### The maximum gap near the Fermi level and change in volume per atom of some point defects in crystals that contain rubidium

The table gives calculated values for 9 point defects in crystals that contain rubidium. It shows the maximum gap near the Fermi level and change in volume per atom. We used PBEsol in VASP for all of them.

| crystal | crystal structure | defect | max. gap near the Fermi level (eV) | change in volume (%) |
|---|---|---|---|---|
| RbNaH2O2 | Pm | Ag-doped, cell of 36 atoms | 2.5 | -5.21 |
| RbYO2 | R-3m | Hf-doped, cell of 28 atoms | 3.6 | -1.68 |
| Rb2Sn2O3 | R-3m | 12.5% Bi | 0.7 | -0.74 |
| RbCdH2I3O | Cc | N-doped, cell of 32 atoms | 1.3 | -0.67 |
| RbReO4 | I4_1/a | Tc-doped, cell of 24 atoms | 3.8 | -0.41 |
| RbCdF3 | cubic perovskite | In-doped, cell of 35 atoms | 2.8 | 0.77 |
| CsRbCl2 | P4/mmm | Te-doped, cell of 32 atoms | 3.2 | 2.86 |
| Rb2S | antifluorite | 25% I | 1.4 | 11.74 |
| RbLiS | P4/nmm | Cl-doped, cell of 24 atoms | 1.1 | 42.53 |

The largest change in volume per atom belongs to Cl-doped RbLiS, with 42.53 %. The smallest change in volume per atom belongs to Ag-doped RbNaH2O2, with -5.21 %. The maximum gap near the Fermi level does not tell us much about the change in volume per atom in this table. There is no clear pattern. We split the table into two groups. The 5 crystals that contain oxygen have a mean change in volume per atom of -1.74 %. The others average 14.47 %.